A table of maximum shift of a host atom, density of states near the Fermi level and defect formation energy for point defects in crystals that contain aluminium

What the table holds is the maximum shift of a host atom, density of states near the Fermi level and defect formation energy of 10 point defects in crystals that contain aluminium, and every value comes from an r2SCAN calculation run in VASP.

| crystal | crystal structure | defect | max. shift of a host atom (Å) | DOS within 0.4 eV of the Fermi level (states/eV per atom) | defect formation energy (eV) |
|---|---|---|---|---|---|
| HfNbAlC | P-3m1 | C vacancy (next to 6 Nb), cell of 31 atoms | 0.02 | 0.44 | 3.3 |
| NbAl6W | C2/m | Al vacancy (next to 8 Al, 3 Nb and 1 W), cell of 23 atoms | 0.17 | 0.20 | 1.5 |
| ZrAl3 | I4/mmm | Zr-on-Al antisite (site 3 of 3), cell of 32 atoms | 0.09 | 0.29 | 2.8 |
| Al3Fe2 | I4/mmm | Fe vacancy, cell of 24 atoms | 0.14 | 0.50 | 0.6 |
| Zr2AlC | P6_3/mmc | Al vacancy, cell of 31 atoms | 0.19 | 0.40 | 2.5 |
| AlIr3 | Cu3Au type | Al vacancy, cell of 31 atoms | 0.03 | 0.89 | 2.2 |
| Ti4Nb3Al9 | P4/mmm | Al-on-Ti antisite (site 2 of 3), cell of 32 atoms | 0.09 | 0.55 | 0.1 |
| AlPt3 | I4/mcm | Al vacancy, cell of 31 atoms | 0.05 | 0.58 | 0.9 |
| Nb12Al3In | Pmmm | Nb vacancy (site 4 of 5), cell of 31 atoms | 0.14 | 1.06 | 2.1 |
| AlGaAsN | P3m1 | Al-on-Ga antisite (4-fold site), cell of 32 atoms | 0.08 | 0.07 | -1.6 |

Here the maximum shift of a host atom doesn't say much about the defect formation energy, and the two don't line up in any clear way. Of all the crystals here, the C vacancy in HfNbAlC gives the highest defect formation energy, 3.3 eV, and the Al-on-Ga antisite in AlGaAsN the lowest defect formation energy, -1.6 eV.

Every defect is neutral. Its energy is for atoms exchanged with the pure elements.